**Results for point defects in crystals that contain selenium: distance to the site's neighbours and change in volume per atom**

For this sheet I ran r2SCAN+D3(BJ)-ATM calculations in the unnamed code on 13 point defects in crystals that contain selenium. The table gives the resulting distance to the site's neighbours and change in volume per atom.

| crystal | crystal structure | defect | mean distance to neighbours (Å) | change in volume (%) |
|---|---|---|---|---|
| Ga2In2Se3S | P3m1 | 16.7% As | 2.365 | -0.461 |
| Mo3Se4 | R-3 | 12.5% Te | 2.737 | 1.614 |
| SnSeS | P-3m1 | Bi-doped, −0.8% biaxial strain in the (0001) plane, cell of 24 atoms | 3.013 | 1.898 |
| AlCuSe2 | I-42d | Zn-doped, cell of 40 atoms | 2.471 | 1.217 |
| Y4TeSe2 | R-3m | 12.5% P | 2.755 | -0.299 |
| K3NaSe2O8 | P-3m1 | Te-doped, cell of 42 atoms | 1.813 | 1.706 |
| Cu2GeSe3 | Imm2 | Bi-doped, cell of 30 atoms | 2.611 | 2.191 |
| WMoSeS3 | P3m1 | 25% Bi | 2.621 | 5.008 |
| GaCuSe2 | I-42d | W-doped, cell of 40 atoms | 2.416 | 1.850 |
| HgSe | R3m | As-doped, −1.2% biaxial strain in the (111) plane, cell of 32 atoms | 2.538 | -0.279 |
| Pt5Te2Se8 | P-3m1 | Br-doped, cell of 45 atoms | 2.743 | 0.961 |
| InCuSe2 | I-42d | Ca-doped, cell of 32 atoms | 2.781 | 4.344 |
| ZrHf2Se6 | C2/m | Bi-doped, cell of 54 atoms | 3.024 | 0.767 |

In this table Bi-doped ZrHf2Se6 has the largest distance to the site's neighbours, 3.024 Å, and Te-doped K3NaSe2O8 the smallest, 1.813 Å. In this table I find no clear relation between the change in volume per atom and the distance to the site's neighbours.